Computed band gap, effective electron mass and formation energy of crystals of four elements

This table collects calculated band gap, effective electron mass and formation energy for 6 crystals of four elements. The calculations used PBE and were carried out in VASP. No calculation is needed for the mean atomic mass, which is fixed by the formula.

```
crystal             mean atomic mass (u)  band gap (eV)  electron mass (mₑ)  formation energy (eV/atom)
MgCd3HgTe5 (Imm2)                  120.0            0.5               0.054                     -0.4780
Al5Ga4In3As12 (P1)                  69.1            0.6               0.045                     -0.3574
NaLiCu2Te2 (P-3m1)                  68.7            0.8               0.121                     -0.5082
Mg2CdHgSe4 (Pmm2)                   84.7            0.9               0.109                     -0.8245
Na4Bi3SbSe8 (R-3m)                  92.0            1.1               0.245                     -0.7110
InTl2AuCl6 (P-3m1)                  93.3            2.1               0.638                     -0.8375
```

Of the crystals in the table, InTl2AuCl6 has the largest band gap, at 2.1 eV, and MgCd3HgTe5 has the smallest band gap, at 0.5 eV. As a rule, the band gap rises as the effective electron mass rises, although individual crystals deviate. One exception is MgCd3HgTe5 compared with Al5Ga4In3As12. Its effective electron mass of 0.054 mₑ exceeds the 0.045 mₑ of Al5Ga4In3As12, while its band gap of 0.5 eV is smaller than the 0.6 eV of Al5Ga4In3As12.